Calculated effective electron mass, formation energy and static permittivity for 9 crystals of four elements follow. Method: r2SCAN, program: the unnamed code. Calculations like these say nothing about synthesis. Some of the crystals listed exist only on paper.

```
crystal            electron mass (mₑ)  formation energy (eV/atom)  static relative permittivity
ZrSi3Ge2O12 (P1)                0.590                      -2.652                           5.5
Sc2GaInO6 (R3)                  0.436                      -2.856                          16.4
LiGa2AgSe4 (I-4)                0.178                      -0.802                           9.1
Mg2Zn3CdO6 (Cm)                 0.250                      -1.949                           8.1
Y2ScGaN4 (Pm)                   0.393                      -1.413                          15.0
Ca2AuBrO2 (R-3m)                0.565                      -2.279                           8.7
Sr2HfSiO6 (Fm-3m)               0.735                      -3.383                          21.1
ZnIn2SnO6 (R3)                  0.204                      -1.772                          13.3
BeCdSeS (Pmm2)                  0.212                      -0.848                           9.3
```

At the top of the static permittivity range is Sr2HfSiO6 with 21.1. At the bottom is ZrSi3Ge2O12 with 5.5. In this set, static permittivity does not follow formation energy in any clear way.